This entry collects maximum atomic spin moment and maximum gap near the Fermi level for 18 point defects in crystals that contain zirconium. None of the values is measured: I calculated all of them in the unnamed plane-wave code with r2SCAN. Before these calculations I relaxed the crystal structures with a different method, PBEsol.

```json
[
  {"crystal": "ZrHfO4", "crystal structure": "P-42_1m", "defect": "Hf vacancy, cell of 23 atoms", "max. spin moment of an atom (μB)": 0.9, "max. gap near the Fermi level (eV)": 3.157},
  {"crystal": "Zr2HfGeO8", "crystal structure": "Pm", "defect": "Nb-doped, cell of 24 atoms", "max. spin moment of an atom (μB)": 0.4, "max. gap near the Fermi level (eV)": 3.808},
  {"crystal": "ZrTiO4", "crystal structure": "P2/c", "defect": "Zr vacancy, cell of 35 atoms", "max. spin moment of an atom (μB)": 0.6, "max. gap near the Fermi level (eV)": 1.757},
  {"crystal": "ZrHf2Sn3N8", "crystal structure": "P1", "defect": "N vacancy (site 5 of 8), cell of 27 atoms", "max. spin moment of an atom (μB)": 0.1, "max. gap near the Fermi level (eV)": 0.627},
  {"crystal": "ZrO2", "crystal structure": "I4_1/amd", "defect": "Zr vacancy, cell of 29 atoms", "max. spin moment of an atom (μB)": 0.6, "max. gap near the Fermi level (eV)": 3.328},
  {"crystal": "ZrHf3O8", "crystal structure": "Pmm2", "defect": "In-doped, cell of 24 atoms", "max. spin moment of an atom (μB)": 0.1, "max. gap near the Fermi level (eV)": 4.520},
  {"crystal": "ZrHf2Si3N8", "crystal structure": "P1", "defect": "N vacancy (site 8 of 8), cell of 27 atoms", "max. spin moment of an atom (μB)": 0.1, "max. gap near the Fermi level (eV)": 1.200},
  {"crystal": "Zr3GeO8", "crystal structure": "I-42m", "defect": "Nb-doped, cell of 24 atoms", "max. spin moment of an atom (μB)": 0.5, "max. gap near the Fermi level (eV)": 2.829},
  {"crystal": "Zr3HfO8", "crystal structure": "I-42m", "defect": "Nb-doped, cell of 24 atoms", "max. spin moment of an atom (μB)": 0.5, "max. gap near the Fermi level (eV)": 3.266},
  {"crystal": "Ba2ZrTiO6", "crystal structure": "Fm-3m", "defect": "Ba vacancy, cell of 29 atoms", "max. spin moment of an atom (μB)": 0.2, "max. gap near the Fermi level (eV)": 2.812},
  {"crystal": "Ba3ZrHf2O9", "crystal structure": "P4/mmm", "defect": "Ba vacancy (site 1 of 2), cell of 29 atoms", "max. spin moment of an atom (μB)": 0.1, "max. gap near the Fermi level (eV)": 3.796},
  {"crystal": "ZrHfTi2S8", "crystal structure": "Pm", "defect": "Ta-doped, cell of 24 atoms", "max. spin moment of an atom (μB)": 0.4, "max. gap near the Fermi level (eV)": 0.660},
  {"crystal": "ZrHfTiGeO8", "crystal structure": "I-4", "defect": "Nb-doped, cell of 48 atoms", "max. spin moment of an atom (μB)": 0.5, "max. gap near the Fermi level (eV)": 2.894},
  {"crystal": "Ba2ZrSnO6", "crystal structure": "P4/mmm", "defect": "N-doped, cell of 40 atoms", "max. spin moment of an atom (μB)": 0.6, "max. gap near the Fermi level (eV)": 2.277},
  {"crystal": "Zr2HfTiO8", "crystal structure": "I-42m", "defect": "Zr vacancy, cell of 23 atoms", "max. spin moment of an atom (μB)": 0.7, "max. gap near the Fermi level (eV)": 2.555},
  {"crystal": "Zr3HfS8", "crystal structure": "P1", "defect": "Zr vacancy (site 1 of 3), cell of 23 atoms", "max. spin moment of an atom (μB)": 0.4, "max. gap near the Fermi level (eV)": 0.731},
  {"crystal": "Zr3Ti2Pb5O15", "crystal structure": "Cm", "defect": "Al-doped, cell of 25 atoms", "max. spin moment of an atom (μB)": 0.1, "max. gap near the Fermi level (eV)": 1.539},
  {"crystal": "ZrTiPb2O6", "crystal structure": "Pmm2", "defect": "Sb-doped, cell of 40 atoms", "max. spin moment of an atom (μB)": 0.2, "max. gap near the Fermi level (eV)": 2.622}
]
```

The maximum gap near the Fermi level ranges from 0.627 eV for the N vacancy in ZrHf2Sn3N8 to 4.520 eV for In-doped ZrHf3O8. Between maximum atomic spin moment and maximum gap near the Fermi level there is no evident link in these data. Averaged over the 14 crystals that contain oxygen, the maximum gap near the Fermi level comes to 2.940 eV, against 0.804 eV for the rest.